The following table contains calculated values: the formation energy, lattice parameter a and band gap of 7 crystals of space group R3 that contain chlorine, obtained with rVV10 in the unnamed plane-wave code.

| crystal | formation energy (eV/atom) | a (Å) | band gap (eV) |
|---|---|---|---|
| LiAgTcCl6 | -1.03 | 6.297 | 0.0 |
| InAgTcCl6 | -0.89 | 6.821 | 0.0 |
| NiIClO8 | -0.16 | 4.979 | 1.0 |
| CuAgTcCl6 | -0.72 | 6.294 | 0.0 |
| PdIClO8 | 0.00 | 5.066 | 0.0 |
| PtIClO8 | 0.02 | 5.032 | 0.4 |
| AgAuTcCl6 | -0.62 | 6.449 | 0.0 |

The largest lattice parameter a is found for InAgTcCl6 and the smallest for NiIClO8. As the band gap increases, the lattice parameter a mostly decreases. Calculations such as these say nothing about whether each crystal can be made, and some of the crystals exist only on paper.